**Crystals of space group C222: mean nearest-neighbour distance and formation energy**

This data set lists the mean nearest-neighbour distance and formation energy of 10 crystals of space group C222, all calculated with PBEsol in VASP.

| crystal | mean nearest-neighbour distance (Å) | formation energy (eV/atom) |
|---|---|---|
| Ge2BiSb3Te8 | 2.97 | -0.013 |
| AuPdBi8 | 2.92 | -0.054 |
| InAlSb2 | 2.86 | 0.009 |
| Ge2BiSb3Se8 | 2.78 | -0.186 |
| Rb3Ga4TlTe4Se4 | 2.73 | -0.688 |
| Ge2BiSb3S8 | 2.67 | -0.214 |
| HfTi2TaSi4Ge4 | 2.58 | -0.529 |
| HfV3Si4Ge4 | 2.52 | -0.381 |
| HfTi2NbO8 | 1.98 | -3.133 |
| AlSi2O6 | 1.63 | -2.610 |

The mean nearest-neighbour distance ranges from 1.63 Å for AlSi2O6 to 2.97 Å for Ge2BiSb3Te8. The formation energy and the mean nearest-neighbour distance tend to go together in this table: a higher formation energy usually comes with a larger mean nearest-neighbour distance. HfV3Si4Ge4 and Rb3Ga4TlTe4Se4 go against this tendency. The formation energy of HfV3Si4Ge4 (-0.381 eV/atom) is higher than that of Rb3Ga4TlTe4Se4 (-0.688 eV/atom), yet its mean nearest-neighbour distance (2.52 Å) is smaller than the mean nearest-neighbour distance of Rb3Ga4TlTe4Se4 (2.73 Å). The mean nearest-neighbour distance increases step by step along Ge2BiSb3S8 2.67 Å, Ge2BiSb3Se8 2.78 Å, Ge2BiSb3Te8 2.97 Å, where one element is exchanged for the one below it in the same group.